The values in this table come from MACE-MPA-0 calculations in MACE and cover the maximum shift of a host atom and defect formation energy of 11 hydrogen interstitials.

```
crystal,crystal structure,defect,max. shift of a host atom (Å),defect formation energy (eV)
Sc2PBr3,P4/mmm,"H interstitial, cell of 25 atoms",0.1,-0.685
Hf,fcc,"H interstitial, cell of 28 atoms",0.0,-0.685
Al2Ni,P-3m1,"H interstitial, cell of 28 atoms",0.1,0.346
LuScSi2O7,C2,"H interstitial, cell of 34 atoms",0.7,0.401
Al,P6_3/mmc,"H interstitial, cell of 49 atoms",0.2,0.509
CuSn,NiAs type,"H interstitial, cell of 33 atoms",0.4,0.575
Ga2Ag,P4/mmm,"H interstitial, cell of 25 atoms",0.3,0.627
AlAg,Pmmn,"H interstitial, −1.2% biaxial strain in the (010) plane, cell of 33 atoms",0.2,0.641
ReB2,P6_3/mmc,"H interstitial, cell of 25 atoms",0.0,0.775
GaN,zinc blende,"H interstitial, cell of 33 atoms",0.1,1.340
Al2GaN3,Immm,"H interstitial, cell of 31 atoms",0.3,1.531
```

Averaged over the 3 crystals that contain gallium, the defect formation energy is 1.166 eV, compared with 0.235 eV for the rest. In this table, the defect formation energy and the maximum shift of a host atom show no clear relation.